For 10 crystals that contain molybdenum, the density, formation energy and mean nearest-neighbour distance were computed at the PBE level with the unnamed plane-wave code. The values are given in the table. The densities reported here were probably slightly too low, since PBE usually yields volumes slightly larger than measured.

| crystal | structure | density (g/cm³) | formation energy (eV/atom) | mean nearest-neighbour distance (Å) |
|---|---|---|---|---|
| MnMoO4 | P2/c | 5.19 | −1.838 | 1.8840 |
| Ti2NbMo3N6 | P3m1 | 7.72 | −0.786 | 2.1370 |
| Cr3MoO12 | P4 | 3.18 | −1.590 | 1.6990 |
| Cr7Mo6 | R-3m | 8.78 | 0.095 | 2.5124 |
| Co3Ru3WMo | Pm | 12.16 | −0.060 | 2.5861 |
| TiCo4Mo5Si6 | Amm2 | 7.34 | −0.476 | 2.3372 |
| MoSnS4 | Imma | 4.07 | −0.429 | 2.4490 |
| HfTiMoO6 | Imm2 | 7.57 | −2.564 | 2.1212 |
| Zr2NbMo3N6 | P3m1 | 8.13 | −0.745 | 2.1790 |
| TaMo5N6 | Cm | 9.99 | −0.441 | 2.1758 |

In general, a larger mean nearest-neighbour distance went together with a higher formation energy, although not in every case. The tendency did not hold for HfTiMoO6 compared with Cr3MoO12: with a larger mean nearest-neighbour distance (2.1212 Å against 1.6990 Å), HfTiMoO6 had a lower formation energy, −2.564 eV/atom against −1.590 eV/atom. For the 3 crystals that contain oxygen, the mean formation energy came to −1.997 eV/atom. For the remaining crystals it came to −0.406 eV/atom. The calculations placed Cr7Mo6 at the top of the range in formation energy, with 0.095 eV/atom, and HfTiMoO6 at the bottom, with −2.564 eV/atom.